This entry covers 6 crystals that contain iodine. Their band gap and effective hole mass come from LDA calculations run in GPAW. Keep in mind that the mean atomic mass comes straight from the formula, not from the calculations.

| crystal | mean atomic mass (u) | band gap (eV) | hole mass (mₑ) |
|---|---|---|---|
| Na3HI2 (P4/mmm) | 54 | 3.561 | 1.3 |
| MgSn2I3Br3 (P31m) | 98 | 1.433 | 0.5 |
| Cu2HgI4 (P-42m) | 119 | 0.375 | 0.3 |
| Ag2HgI4 (P-42m) | 132 | 0.908 | 0.4 |
| CsPb2I5 (I4/mcm) | 148 | 1.854 | 0.8 |
| InTl2I3 (Cmmm) | 151 | 0.551 | 0.3 |

Crystals with a larger effective hole mass mostly have a larger band gap as well.